**Comparison of formation energy and lattice parameter a across crystals of space group P-3m1 that contain oxygen**

Calculations with PBE+D3(BJ) in the unnamed plane-wave code gave the formation energy and lattice parameter a of the 8 crystals of space group P-3m1 that contain oxygen shown below. The mean atomic mass is not a computed result. It follows from the chemical formula.

| crystal | mean atomic mass (u) | formation energy (eV/atom) | a (Å) |
|---|---|---|---|
| Bi3Te2O | 149.7 | −0.3236 | 4.08 |
| HfIn2CdO4 | 73.1 | −1.6019 | 3.28 |
| In2CdSnO4 | 65.6 | −0.9724 | 3.28 |
| In2CdGeO4 | 59.8 | −0.8956 | 3.11 |
| WMoO4 | 57.3 | −1.8926 | 2.82 |
| In2CdSiO4 | 54.3 | −1.1063 | 2.99 |
| Ti3Te2O4 | 51.4 | −1.9862 | 3.10 |
| NiO2 | 30.2 | −0.6913 | 2.81 |

Where the mean atomic mass is higher, the lattice parameter a is mostly larger too. An exception is WMoO4. With a higher mean atomic mass than Ti3Te2O4 (57.3 u and 51.4 u), it has the smaller lattice parameter a (2.82 Å and 3.10 Å). Replacing one element by the next member of its group raises the lattice parameter a at each step: In2CdSiO4 2.99 Å, In2CdGeO4 3.11 Å, In2CdSnO4 3.28 Å.